## Calculated defect formation energy, maximum shift of a host atom and gap between filled and empty levels of sulfur vacancies in crystals that contain sulfur

The following table gives defect formation energy, maximum shift of a host atom and gap between filled and empty levels for 17 sulfur vacancies in crystals that contain sulfur. These are calculated values, obtained with VASP 6.6.1 at the PBE+D3(BJ) level.

| crystal | crystal structure | defect | defect formation energy (eV) | max. shift of a host atom (Å) | gap between filled and empty levels (eV) |
|---|---|---|---|---|---|
| TiS3 | P2_1/m | S vacancy (site 3 of 3), −1% biaxial strain in the (001) plane, cell of 31 atoms | -0.91 | 1.0 | 0.1 |
| SnSeS | P3m1 | S vacancy (site 1 of 3), cell of 35 atoms | 1.70 | 0.7 | 0.5 |
| NbGaSe2S2 | Pm | S vacancy (2-fold site), cell of 23 atoms | 1.32 | 0.7 | 0.1 |
| GeSnSe3S | P3m1 | S vacancy, cell of 23 atoms | 1.66 | 0.7 | 0.0 |
| ZrHf3S8 | P-3m1 | S vacancy (site 1 of 4), cell of 35 atoms | 4.08 | 0.3 | 0.0 |
| GaIn3Se2S2 | P3m1 | S vacancy (next to 3 In), cell of 31 atoms | 2.46 | 0.2 | 0.5 |
| Sb2S3 | C2/m | S vacancy (2-fold site), cell of 29 atoms | 1.10 | 0.2 | 0.4 |
| WMo3Se4S4 | P3m1 | S vacancy (site 2 of 4), cell of 35 atoms | 3.41 | 0.1 | 0.1 |
| W2MoTeS5 | Cm | S vacancy (site 2 of 5), cell of 26 atoms | 3.27 | 0.1 | 0.4 |
| W3MoSe3S5 | Cm | S vacancy (site 3 of 5), cell of 23 atoms | 3.44 | 0.1 | 0.6 |
| MoS2 | R3m | S vacancy (site 2 of 2), +1.5% biaxial strain in the (0001) plane, cell of 35 atoms | 1.82 | 0.1 | 0.2 |
| MoSeS | Cm | S vacancy (site 1 of 3), cell of 26 atoms | 3.21 | 0.1 | 0.4 |
| WMoSeS3 | P3m1 | S vacancy (site 1 of 3), cell of 23 atoms | 3.52 | 0.1 | 0.6 |
| W3MoS8 | P-6m2 | S vacancy (site 4 of 4), cell of 47 atoms | 3.45 | 0.1 | 0.4 |
| Mo2SeS3 | Pmm2 | S vacancy (site 2 of 3), cell of 23 atoms | 3.26 | 0.1 | 0.3 |
| WMoS4 | P-6m2 | S vacancy (next to 3 W), cell of 23 atoms | 3.45 | 0.1 | 0.5 |
| WMoTe2S2 | P-6m2 | S vacancy, cell of 23 atoms | 4.01 | 0.0 | 0.0 |

At the top of the range for defect formation energy is the S vacancy in ZrHf3S8, with 4.08 eV. At the bottom is the S vacancy in TiS3, with -0.91 eV. The data suggest that the maximum shift of a host atom is generally smaller for crystals with a higher defect formation energy. This does not hold for every pair. The S vacancy in ZrHf3S8 has the higher defect formation energy (4.08 eV against 3.27 eV for the S vacancy in W2MoTeS5), yet its maximum shift of a host atom is larger: 0.3 Å against 0.1 Å. The 10 crystals that contain molybdenum have a mean defect formation energy of 3.28 eV, against 1.63 eV for the remainder.